Computed effective hole mass, effective electron mass and minimum direct gap across crystals of three elements

For this exercise we computed the effective hole mass, effective electron mass and minimum direct gap of 15 crystals of three elements with LDA, using CP2K 2026.2, and collected the results in the following table. The column with the mean atomic mass is derived from the formula and does not come from the calculations.

```
crystal	hole mass (mₑ)	electron mass (mₑ)	mean atomic mass (u)	minimum direct gap (eV)
ZrCoBi (half-Heusler)	1.241	1.69	119.71	1.7
Na3BS3 (C2/c)	1.626	1.36	25.14	2.5
Si3SnO8 (P3m1)	1.858	0.77	27.58	3.6
Zr2SN2 (P6_3/mmc)	0.442	0.42	48.50	1.6
PbSb2O6 (P-31m)	0.654	0.40	60.75	2.0
Al4BiSb3 (Pmm2)	0.154	0.32	85.27	1.1
GaAlN2 (C2/m)	0.611	0.32	31.18	2.3
B3Sb2As (Imm2)	0.233	0.29	58.48	1.3
Ga3BP4 (R3m)	0.224	0.26	42.98	0.8
AlGa2N3 (I-4m2)	0.478	0.23	34.74	2.6
CdHgI4 (P-4m2)	0.474	0.19	136.77	1.4
Zn4CdS5 (I-4m2)	0.328	0.15	53.42	1.7
Zn3Se2S (Imm2)	0.247	0.11	64.36	1.4
Zn4CdSe5 (I-4m2)	0.191	0.08	76.88	1.0
AlGa5As6 (P31m)	0.113	0.05	68.76	0.6
```

There is a general tendency in the table for the effective hole mass to increase as the effective electron mass increases. Contrary to this tendency, Al4BiSb3 has a larger effective electron mass than Zn4CdS5 (0.32 mₑ against 0.15 mₑ), while its effective hole mass is smaller (0.154 mₑ against 0.328 mₑ).